This file holds densities for 8 crystals of three elements. The values come from rev-vdW-DF2 calculations run in CP2K. Unlike the other values, the mean atomic mass does not come from the calculations. It is fixed by the formula.

\begin{tabular}{lrrr}
\hline
crystal & structure & density (g/cm³) & mean atomic mass (u) \\
\hline
TlBiS2 & R-3m & 7.159 & 119.37 \\
MgZnO2 & R-3m & 5.101 & 30.42 \\
SrTiO3 & Amm2 & 5.010 & 36.70 \\
LuYCl6 & C2 & 3.447 & 59.57 \\
W3SnSe8 & Pmm2 & 7.933 & 108.50 \\
TaSiP & P4/nmm & 8.753 & 80.00 \\
B2AsN & P-4m2 & 4.742 & 27.64 \\
ZrHf3Se8 & C2/m & 6.868 & 104.87 \\
\hline
\end{tabular}

As a rule of thumb, a higher mean atomic mass comes with a higher density in this table. Some crystals do not follow it. One exception is TlBiS2. It has a higher mean atomic mass than TaSiP (119.37 u against 80.00 u), but its density is lower (7.159 g/cm³ against 8.753 g/cm³). TlBiS2 has heavier atoms than TaSiP, but a lower density. The atoms in TlBiS2 are spread over more space: 27.69 Å³ per atom, compared with 15.18 Å³. That accounts for the difference. This also happens for LuYCl6 and MgZnO2. LuYCl6 has a higher mean atomic mass than MgZnO2 (59.57 u vs. 30.42 u). Its density is still lower than that of MgZnO2 (3.447 g/cm³ vs. 5.101 g/cm³). The density of LuYCl6 is lower than that of MgZnO2, even with heavier atoms. This comes from the space they take up. The volume per atom is 28.70 Å³ for LuYCl6 and 9.90 Å³ for MgZnO2. TaSiP has the highest density in the table, 8.753 g/cm³. LuYCl6 has the lowest density, 3.447 g/cm³.